## Calculated band gaps of crystals with the rutile structure

None of the numbers below were measured. The band gaps of these 7 crystals with the rutile structure were calculated with HSEsol in VASP. The crystal structures were relaxed beforehand with PBE, a different method from the one used for these values. The mean atomic mass is not a calculated result. It follows directly from each crystal's formula.

| crystal | band gap (eV) | mean atomic mass (u) |
|---|---|---|
| SiO2 | 7.1 | 20.03 |
| TiO2 | 3.3 | 26.62 |
| ZrO2 | 5.1 | 41.07 |
| RuO2 | 0.0 | 44.36 |
| HfO2 | 5.4 | 70.16 |
| WO2 | 0.0 | 71.95 |
| GeTe2 | 0.0 | 109.28 |

Look down the table and a trend appears: crystals whose band gap is larger usually have a mean atomic mass that is lower. The trend does not hold for HfO2 and TiO2. With 5.4 eV against 3.3 eV, HfO2 is the one whose band gap is larger, but its mean atomic mass is higher (70.16 u against 26.62 u).